Computed values for crystals that contain cadmium: minimum direct gaps

The table covers 8 crystals that contain cadmium. Its columns give the minimum direct gaps, as calculated with GLLB-SC in GPAW 26.7.0. All structures were first relaxed with PBEsol. The values were then calculated on these structures. The mean atomic mass comes from the formula alone, not from the calculations.

| crystal | mean atomic mass (u) | minimum direct gap (eV) |
|---|---|---|
| CdHg2Te3 (C2) | 149.4 | 1.001 |
| Cd7HgTe8 (Cm) | 125.5 | 1.169 |
| Zn3Cd2HgSe6 (P3m1) | 91.3 | 0.854 |
| Zn2CdSeS2 (I-4m2) | 64.4 | 2.540 |
| Cd2SnO4 (Pbam) | 58.2 | 2.067 |
| Na2CdCl4 (Pbam) | 42.9 | 6.523 |
| V2CdO6 (C2/m) | 34.5 | 3.526 |
| Li2CdSiO4 (C2/m) | 27.3 | 4.901 |

Among these crystals, the minimum direct gap is largest for Na2CdCl4 and smallest for Zn3Cd2HgSe6. The values are 6.523 eV and 0.854 eV. The table shows a tendency. The higher the mean atomic mass, the smaller the minimum direct gap, in most cases. Compare CdHg2Te3 and Zn3Cd2HgSe6. The mean atomic mass is 149.4 u for CdHg2Te3 and 91.3 u for Zn3Cd2HgSe6. The minimum direct gap is 1.001 eV for CdHg2Te3 and 0.854 eV for Zn3Cd2HgSe6. So CdHg2Te3 has the higher mean atomic mass but the larger minimum direct gap.